## Fermi velocity and density for a set of crystals that contain copper

We calculated the Fermi velocity and density of 8 crystals that contain copper with PBEsol, using GPAW. The results are collected in the table.

```
crystal                mean Fermi velocity (×10⁵ m/s)  density (g/cm³)
AlCuAg (half-Heusler)                            11.4              6.6
CuSnSb2 (Heusler)                                 9.3              7.8
VCu2Ge (P4/mmm)                                   3.2              8.2
Co2NiCu (Cm)                                      2.6              9.3
NiCuRu2 (Pmmm)                                    3.3             11.0
CuPd3 (Cmmm)                                      3.3             11.4
CuAgIrRu (P3m1)                                   4.7             13.8
CuPt3 (Cu3Au type)                                4.0             18.9
```

In this table, the Fermi velocity and the density show no clear relation. Of the crystals in the table, CuPt3 has the highest density (18.9 g/cm³) and AlCuAg the lowest (6.6 g/cm³).